We used UPET with PET-OMAD-S to calculate the density, formation energy and volume per atom of 11 crystals that contain palladium. The table shows the values. The mean atomic mass is not a calculated result. It follows from the formula.

```
crystal,structure,density (g/cm³),formation energy (eV/atom),volume per atom (Å³),mean atomic mass (u)
PdPt,P4/nmm,16.967,-0.0118,14.754,151
MgAuPd6,P4/mmm,11.899,-0.2647,14.998,107
AuPd3,R-3m,14.153,-0.0192,15.142,129
Pd4Se,P-42_1c,10.913,-0.1591,15.357,101
TaPd2,I4/mmm,14.068,-0.4764,15.494,131
AgAu3Pd2,C2/m,15.755,-0.0674,16.013,152
PdGe2,fluorite,7.829,-0.2763,17.793,84
SrPd2As2,P4/nmm,7.649,-0.7874,19.552,90
PdPtBiSb,P3m1,12.270,-0.3659,21.390,158
LaPd2Sb2,P4/nmm,8.875,-0.8878,22.274,119
Cs2PdBr4,P4/mmm,4.038,-1.3171,40.643,99
```

Cs2PdBr4 has the largest volume per atom, at 40.643 Å³, and PdPt the smallest, at 14.754 Å³. Where the volume per atom is larger, the formation energy is usually lower. Compare AgAu3Pd2 and MgAuPd6. The volume per atom is 16.013 Å³ for AgAu3Pd2 and 14.998 Å³ for MgAuPd6. The formation energy of AgAu3Pd2, -0.0674 eV/atom, is nevertheless higher than that of MgAuPd6, -0.2647 eV/atom.